# Results for films that contain lead: band gap, electron affinity and ionisation energy

The table lists band gap, electron affinity and ionisation energy for 15 films that contain lead. We compute all values with PBEsol in GPAW. The structures come from an earlier relaxation with PBE, a different method from the one used here.

| crystal | crystal structure | film | band gap (eV) | electron affinity (eV) | ionisation energy (eV) |
|---|---|---|---|---|---|
| SrCdPbP2(0001) | – | 15 Å, Pb at the surface | 0.33 | 3.219 | 3.55 |
| Pb3TeSeS(11-20) | P3m1 | 4.4 Å | 1.50 | 3.400 | 4.90 |
| Cs2PbCl6(110) | Fm-3m | 7.7 Å | 1.62 | 5.668 | 7.29 |
| Ba2PbO4(001) | I4/mmm | 20.1 Å | 1.21 | 2.851 | 4.06 |
| PbF2(010) | Pnma | 7.8 Å | 4.33 | 2.204 | 6.53 |
| PbS(001) | rock salt | 6.0 Å | 1.59 | 2.964 | 4.55 |
| Pb3SeS2(100) | C2/m | 12.9 Å | 0.95 | 3.525 | 4.48 |
| SnPbSe2(100) | P4/nmm | 6.5 Å | 0.57 | 3.889 | 4.46 |
| WPbO4(001) | I4_1/a | 12.3 Å | 3.15 | 4.195 | 7.35 |
| Pb2SeS(11-20) | R-3m | 4.3 Å | 1.62 | 3.093 | 4.72 |
| SnPbTeSe(11-20) | R3m | 4.5 Å | 1.19 | 3.492 | 4.68 |
| PbSnS2(10-10) | R-3m | 7.3 Å | 0.76 | 4.304 | 5.06 |
| SrPbTe2(11-20) | R-3m | 7.1 Å | 0.52 | 3.511 | 4.03 |
| GePb(110) | zinc blende | 4.6 Å | 0.37 | 3.958 | 4.33 |
| SiGe2Pb(11-20) | R3m | 4.2 Å | 0.45 | 4.279 | 4.73 |

We see a general tendency for a larger band gap to go with a higher ionisation energy. Compare Ba2PbO4(001) with SiGe2Pb(11-20): the band gap of Ba2PbO4(001) is larger (1.21 eV against 0.45 eV), and still its ionisation energy is lower, at 4.06 eV against 4.73 eV. The comparison of PbS(001) with PbSnS2(10-10) yields a further exception. Here PbS(001) shows the larger band gap, 1.59 eV against 0.76 eV for PbSnS2(10-10), and still its ionisation energy is lower, namely 4.55 eV rather than 5.06 eV. WPbO4(001) has the highest ionisation energy in the table, at 7.35 eV, and SrCdPbP2(0001) the lowest, at 3.55 eV. Cs2PbCl6(110) and PbS(001) have nearly the same band gap (1.62 eV and 1.59 eV), but their ionisation energy differs clearly: 7.29 eV against 4.55 eV.